The table lists the bulk moduli of 13 crystals of two elements, calculated with r2SCAN in the unnamed code. The mean atomic mass column was determined from the composition alone and did not depend on the calculations.

```
crystal           bulk modulus (GPa)  mean atomic mass (u)
GaSb (I-4m2)                      58                    96
Al12W (Im-3)                      96                    39
LuPd (CsCl type)                 109                   141
ScPd (CsCl type)                 121                    76
Cu3Ge (P-6m2)                    127                    66
ZnO (P4_2/mnm)                   133                    41
GdPd3 (Pm-3m)                    136                   119
FeNi (R-3m)                      185                    57
TaO3 (Pm-3m)                     203                    57
LuIr2 (Fd-3m)                    226                   186
HfB2 (AlB2 type)                 255                    67
IrB (P-6m2)                      317                   102
MoRu3 (P6_3/mmc)                 319                   100
```

The bulk modulus was highest for MoRu3 (319 GPa) and lowest for GaSb (58 GPa). The mean atomic mass and the bulk modulus did not show any consistent trend with respect to each other in this set.